## Table of minimum direct gap, density and mean nearest-neighbour distance: crystals that contain indium

The table below lists the minimum direct gap, density and mean nearest-neighbour distance of 7 crystals that contain indium, which I calculated with PBE+D3 in GPAW. I did not calculate the mean atomic mass. It is fixed by the formula of each crystal.

| crystal | structure | minimum direct gap (eV) | density (g/cm³) | mean atomic mass (u) | mean nearest-neighbour distance (Å) |
|---|---|---|---|---|---|
| GaIn3TeSe3 | P3m1 | 0.174 | 5.35 | 97.3 | 2.6516 |
| GaInSeS | P3m1 | 0.630 | 4.75 | 73.9 | 2.5153 |
| InS | R3m | 0.714 | 4.61 | 73.4 | 2.5337 |
| Al2InAs3 | P3m1 | 0.779 | 4.37 | 65.6 | 2.4919 |
| Al3InAs4 | P-43m | 1.296 | 4.22 | 61.9 | 2.4959 |
| GaInP2 | P-4m2 | 0.866 | 4.40 | 61.6 | 2.4430 |
| AlInO3 | R-3c | 2.115 | 6.20 | 38.0 | 1.9567 |

On the whole, the minimum direct gap is smaller where the mean atomic mass is higher. One pair that does not fit is Al3InAs4 (mean atomic mass 61.9 u, minimum direct gap 1.296 eV) and GaInP2 (mean atomic mass 61.6 u, minimum direct gap 0.866 eV). The mean atomic mass of Al3InAs4 is higher, and still its minimum direct gap is larger. The minimum direct gap ranges from 0.174 eV for GaIn3TeSe3 to 2.115 eV for AlInO3.